The band gap and mean nearest-neighbour distance of crystals that contain oxygen from calculation

The 13 crystals that contain oxygen in the table were treated with r2SCAN in the unnamed plane-wave code, and their band gap and mean nearest-neighbour distance are given as calculated.

| crystal | structure | band gap (eV) | mean nearest-neighbour distance (Å) |
|---|---|---|---|
| Ti4O | Pm-3m | 0.00 | 2.245 |
| Ba2LaSbO6 | Fm-3m | 4.94 | 2.241 |
| Sr3Zr2NbO9 | P-3m1 | 0.00 | 2.207 |
| Sr2FeBiO6 | Fm-3m | 0.00 | 2.168 |
| LaSc2BiO6 | R32 | 2.25 | 2.138 |
| La3Ti2AlO9 | P4/mmm | 0.00 | 2.080 |
| ZrSnO4 | P2_1/c | 3.33 | 2.067 |
| ZnCdO2 | Pmn2_1 | 0.53 | 2.019 |
| ScWO4 | Cmmm | 0.00 | 1.971 |
| HfAl2PbO6 | R32 | 2.82 | 1.970 |
| MnO2 | rutile | 0.38 | 1.874 |
| AlNi2O4 | spinel | 0.00 | 1.854 |
| GeO2 | P2_1/c | 3.94 | 1.736 |

No consistent trend links the mean nearest-neighbour distance to the band gap here.